**Effective electron mass and minimum direct gap for a set of crystals that contain barium: calculated values**

This section reports calculated effective electron mass and minimum direct gap for 12 crystals that contain barium. All values were obtained with r2SCAN+rVV10 as implemented in VASP. The crystal structures used in these calculations had previously been relaxed with r2SCAN.

| crystal | structure | electron mass (mₑ) | minimum direct gap (eV) |
|---|---|---|---|
| Ba3MgNb2O9 | P-3m1 | 0.79 | 3.44 |
| Ba3ZrTi2O9 | Pmm2 | 0.81 | 2.94 |
| Ba2SrTi3O9 | Pm | 0.73 | 2.82 |
| Ba3Ti2SnO9 | Cmmm | 2.17 | 2.76 |
| Ba2ZrTiO6 | P4/mmm | 0.67 | 2.75 |
| BaSr2Sn3O9 | P4/mmm | 0.22 | 2.66 |
| Ba3ZrTi2O9 | Cmmm | 0.68 | 2.59 |
| BaSr2Ti3O9 | P4/mmm | 0.61 | 2.52 |
| Ba4Zr3TiO12 | P4/mmm | 0.78 | 2.39 |
| Ba2ZrPbO6 | P4/mmm | 0.30 | 2.18 |
| Ba3Ti2PbO9 | Cmmm | 0.47 | 2.14 |
| BaCu2S2 | I4/mmm | 0.28 | 0.71 |

There is a general tendency for the minimum direct gap to be larger in crystals with a larger effective electron mass. One departure from the trend concerns Ba4Zr3TiO12 and Ba2ZrTiO6. With an effective electron mass of 0.78 mₑ, Ba4Zr3TiO12 lies above Ba2ZrTiO6 at 0.67 mₑ, but its minimum direct gap, 2.39 eV, is smaller than that of Ba2ZrTiO6, 2.75 eV. For the 8 crystals that contain titanium, the effective electron mass averages 0.86 mₑ. The corresponding figure for the other crystals is 0.40 mₑ.